The table below gives the band gap and mean nearest-neighbour distance of 9 crystals of space group Cmm2 that contain oxygen, all calculated with PBE in CP2K.

```
crystal	band gap (eV)	mean nearest-neighbour distance (Å)
NbVMo2O8	0.000	1.9621
SiGePb2O8	0.000	1.9219
TaNbMo2O8	0.000	2.0006
TaNbW2O8	0.000	1.9978
HfSiSn2O8	1.549	1.9282
HfSiGeSnO8	1.690	1.8860
TiSiSn2O8	1.764	1.9043
ZrSi2GeO8	2.022	1.8363
HfSi2GeO8	2.259	1.8328
```

As a rule, though not without exceptions, the crystals whose band gap is larger have the smaller mean nearest-neighbour distance. One exception is HfSiSn2O8: its band gap of 1.549 eV is larger than the 0.000 eV of SiGePb2O8, but its mean nearest-neighbour distance, 1.9282 Å, is larger than that of SiGePb2O8, 1.9219 Å. In this table the largest mean nearest-neighbour distance belongs to TaNbMo2O8 (2.0006 Å) and the smallest to HfSi2GeO8 (1.8328 Å).